Calculated elastic constant C13, minimum optical phonon frequency and bulk modulus of crystals of space group P-6m2

Below are 16 crystals of space group P-6m2 with their elastic constant C13, minimum optical phonon frequency and bulk modulus. I computed every value in SevenNet at the SevenNet-l3i5+D3(BJ) level.

```
crystal,C13 (GPa),min. optical phonon at Γ (cm⁻¹),bulk modulus (GPa)
Be2InN2Cl,77.83,84.35,190.99
ScBe2N2Cl,76.68,81.00,174.67
YBe2N2Cl,45.16,45.87,139.54
Ga2InCuO4,44.42,29.03,121.51
WSnS4,16.54,27.87,57.66
GaInCu2O4,114.40,27.39,149.05
In2SeS,16.31,18.98,34.02
WMoSe2S2,17.54,18.81,57.84
GaInS2,15.91,17.02,35.43
GaInSeS,14.40,15.97,34.55
MoTeSe,14.88,14.98,46.09
Sc2AlInO6,116.14,-77.42,174.84
KCdHCO3,28.38,-162.00,55.47
KCdCClO3,21.23,-176.91,48.15
AlB5As6,-9.72,-367.32,47.25
YAlN2,98.11,-382.88,150.95
```

The elastic constant C13 ranges from -9.72 GPa for AlB5As6 up to 116.14 GPa for Sc2AlInO6. As a rule, the elastic constant C13 is higher where the bulk modulus is higher, though not in every case. This does not hold for AlB5As6 and In2SeS: AlB5As6 has the higher bulk modulus of the two, 47.25 GPa against 34.02 GPa, and still the lower elastic constant C13, -9.72 GPa against 16.31 GPa. I split the table into the 5 crystals that contain sulfur and the others. The mean elastic constant C13 is 16.14 GPa for the first group and 57.05 GPa for the second. A note on the phonon frequencies: negative entries stand for imaginary frequencies, and any such entry means that the structure is unstable in this form.